### Longitudinal speed of sound and density of states near the Fermi level of crystals that contain potassium

The table lists the longitudinal speed of sound and density of states near the Fermi level of 8 crystals that contain potassium, calculated with PBEsol in the unnamed code.

\begin{tabular}{lrrr}
\hline
crystal & structure & longitudinal speed of sound (km/s) & DOS within 0.2 eV of the Fermi level (states/eV per atom) \\
\hline
K4PbP2 & R-3m & 3.013 & 0.9 \\
KCoF3 & cubic perovskite & 5.638 & 0.9 \\
KTiS2 & P-3m1 & 5.971 & 0.7 \\
K2TaBiO6 & P4/mmm & 6.166 & 0.2 \\
KBaTi2O6 & Fm-3m & 7.771 & 0.5 \\
KSrNb2O6 & P4/mmm & 7.944 & 0.2 \\
K2ZrRuO6 & Fm-3m & 7.944 & 0.5 \\
KSrTi2O6 & P4/mmm & 8.356 & 0.4 \\
\hline
\end{tabular}

- A higher longitudinal speed of sound mostly goes with a lower density of states near the Fermi level.
- K2ZrRuO6 has a higher longitudinal speed of sound than K2TaBiO6 (7.944 km/s against 6.166 km/s). Its density of states near the Fermi level, at 0.5 states/eV per atom, is nevertheless higher than the 0.2 states/eV per atom of K2TaBiO6.
- The 5 crystals that contain oxygen have a mean density of states near the Fermi level of 0.4 states/eV per atom. The others average 0.8 states/eV per atom.